**Crystals of space group I4/mmm: volume per atom, formation energy and density of states near the Fermi level**

Below are 8 crystals of space group I4/mmm, each with its volume per atom, formation energy and density of states near the Fermi level as calculated with BLYP in VASP.

| crystal | volume per atom (Å³) | formation energy (eV/atom) | DOS within 0.2 eV of the Fermi level (states/eV per atom) |
|---|---|---|---|
| TaAl3 | 16.5 | -0.323 | 0.160 |
| HfAl3 | 18.0 | -0.388 | 0.329 |
| Al3Cu | 15.9 | -0.056 | 0.338 |
| Sr2Ti2P2OF2 | 18.1 | -2.505 | 0.455 |
| Sr2Ti2Sb2OF2 | 21.0 | -2.324 | 0.458 |
| Al3Ni | 14.8 | -0.226 | 0.502 |
| Ta2Ru | 17.4 | -0.285 | 0.953 |
| Nb2Ru | 17.5 | -0.181 | 1.042 |

The volume per atom ranges from 14.8 Å³ for Al3Ni up to 21.0 Å³ for Sr2Ti2Sb2OF2. Crystals with a larger volume per atom mostly have a lower formation energy. TaAl3 and Nb2Ru are one counterexample. The volume per atom of Nb2Ru (17.5 Å³) is larger than that of TaAl3 (16.5 Å³), but the formation energy of Nb2Ru (-0.181 eV/atom) is higher than that of TaAl3 (-0.323 eV/atom). The 4 crystals that contain aluminium have a mean volume per atom of 16.3 Å³. The others average 18.5 Å³. HfAl3 (volume per atom 18.0 Å³) and Sr2Ti2P2OF2 (volume per atom 18.1 Å³) are nearly level in volume per atom. In formation energy they differ clearly, -0.388 eV/atom against -2.505 eV/atom.